## Calculated degree of spin polarisation near the Fermi level and maximum atomic spin moment of crystals of four elements

We calculated the degree of spin polarisation near the Fermi level and maximum atomic spin moment for 15 crystals of four elements with PBEsol in the unnamed code, and the results are listed below. The mean atomic mass in the table is not a result of the calculations. It follows directly from the chemical formula.

| crystal | degree of spin polarisation (%) | mean atomic mass (u) | max. spin moment of an atom (μB) |
|---|---|---|---|
| LaCrAsO (P4/nmm) | 24 | 70.5 | 2.035 |
| YFeAsO (P4/nmm) | 27 | 58.9 | 0.183 |
| KYCrO3 (Imm2) | 74 | 38.0 | 2.224 |
| MnAlNiRh (Pmmm) | 11 | 60.9 | 3.495 |
| Mn2GaCo4Sn (R-3m) | 76 | 66.8 | 2.783 |
| Ti3CrCN3 (Cm) | 53 | 31.2 | 1.543 |
| MnFe3Pd2Pt2 (Pmmm) | 39 | 103.2 | 3.121 |
| In2Co3Pd3Sn2 (Pmm2) | 35 | 96.3 | 1.176 |
| FeCo3Ni3Pt (P-4m2) | 61 | 75.5 | 2.672 |
| CaTiAsBr (Pmm2) | 71 | 60.7 | 1.336 |
| AlFe6AsN2 (I-42m) | 18 | 46.5 | 1.379 |
| MnFeNi3Pd3 (Pmmm) | 38 | 75.8 | 3.634 |
| Sr2FeBiO6 (Fm-3m) | 90 | 53.6 | 2.301 |
| Fe2Ni4PdIr (Pmmm) | 30 | 80.6 | 2.902 |
| TaV2CrC4 (C2/m) | 5 | 47.9 | 1.267 |

For this set of crystals, there is no clear link between the maximum atomic spin moment and the degree of spin polarisation near the Fermi level.